**Table of formation energy and volume per atom for crystals that contain indium**

This entry holds the formation energy and volume per atom of 7 crystals that contain indium, as calculated with r2SCAN in VASP. The mean atomic mass is not a calculated result. It follows directly from the formula.

| crystal | structure | formation energy (eV/atom) | mean atomic mass (u) | volume per atom (Å³) |
|---|---|---|---|---|
| In2HgTe4 | I-42m | -0.41 | 134 | 36.06 |
| In3AgSbAsSe2 | Pmm2 | -0.40 | 101 | 29.96 |
| Ga2In2SbAsP2 | P1 | -0.33 | 78 | 25.63 |
| Al2In4P3N3 | P3m1 | -0.28 | 54 | 18.55 |
| GaIn3Sb4 | P-43m | -0.23 | 113 | 33.61 |
| TiIn | CsCl type | -0.10 | 81 | 19.28 |
| GaInSb2 | C222 | 0.02 | 107 | 25.57 |

On the whole, the volume per atom rises with the mean atomic mass: where the mean atomic mass is higher, the volume per atom is mostly larger too. The tendency does not hold for TiIn and Ga2In2SbAsP2. Although TiIn has the higher mean atomic mass, 81 u compared with 78 u, its volume per atom of 19.28 Å³ is smaller than the 25.63 Å³ of Ga2In2SbAsP2.